For 12 crystals of space group I-4m2, we calculate the formation energy, volume per atom and density with MACE-MPA-0, running the calculations in MACE, and collect the results in the table below. The mean atomic mass does not come from the calculations. It follows directly from the chemical formula.

```
crystal    formation energy (eV/atom)  volume per atom (Å³)  density (g/cm³)  mean atomic mass (u)
NbAlSi2O8                       −2.76                  10.1             4.18                  25.3
ZrTiO4                          −3.33                  13.4             4.19                  33.8
ErScP2O8                        −3.14                  11.5             4.84                  33.5
ZrSeO                           −1.73                  21.0             4.92                  62.1
B8Sb4As3P                        0.21                  15.7             5.47                  51.8
TaNbAl2O8                       −2.91                  11.0             5.73                  38.0
InGeBiSe4                       −0.27                  26.7             6.32                 101.8
TaNbB2O8                        −2.75                   9.1             6.42                  35.3
TaNbGa2O8                       −2.41                  11.4             6.58                  45.1
Hf2TiSiO8                       −3.36                  11.7             6.61                  46.7
MnCoSb                          −0.14                  16.8             7.76                  78.5
SmGa3Au                         −0.58                  19.8             9.31                 111.3
```

The highest density belongs to SmGa3Au (9.31 g/cm³) and the lowest to NbAlSi2O8 (4.18 g/cm³). Where the density is higher, the mean atomic mass tends to be higher too. The trend does not hold for TaNbB2O8 and ZrSeO. The density of TaNbB2O8 (6.42 g/cm³) exceeds that of ZrSeO (4.92 g/cm³), while the mean atomic mass of TaNbB2O8 (35.3 u) is lower than the 62.1 u of ZrSeO. Although its atoms are heavier, ZrSeO is less dense than TaNbB2O8. Density equals mean atomic mass over volume per atom, and each atom of ZrSeO occupies 21.0 Å³, compared with 9.1 Å³ in TaNbB2O8. That extra room explains the difference.